# Worked example: densities of crystals of two elements

Here are 7 crystals of two elements together with their densities. These values are calculated, not measured: the method is r2SCAN, and the program is VASP. Note the difference in kind here: the mean atomic mass comes from the formula alone, not from the calculations.

| crystal | density (g/cm³) | mean atomic mass (u) |
|---|---|---|
| CsH (P6_3/mmc) | 2.8 | 67.0 |
| Ta3Si (Fm-3m) | 14.3 | 142.7 |
| Zr2S (CdI2 type) | 5.8 | 71.5 |
| SiC (rock salt) | 4.1 | 20.0 |
| KCl (CsCl type) | 2.3 | 37.3 |
| MoSb (rock salt) | 8.7 | 108.9 |
| IrO (zinc blende) | 12.9 | 104.1 |

Comparing the columns, crystals with a higher density mostly have a higher mean atomic mass as well. A departure from this is found for SiC and CsH. Although the density of SiC is higher (4.1 g/cm³ versus 2.8 g/cm³), its mean atomic mass is lower (20.0 u versus 67.0 u). Density is mean atomic mass over volume per atom. The atoms of CsH are heavier, but they also take up more room (39.20 Å³ against 8.15 Å³ for SiC), and that makes CsH the less dense one. Reading down the density column, Ta3Si has the highest value at 14.3 g/cm³, and KCl has the lowest at 2.3 g/cm³.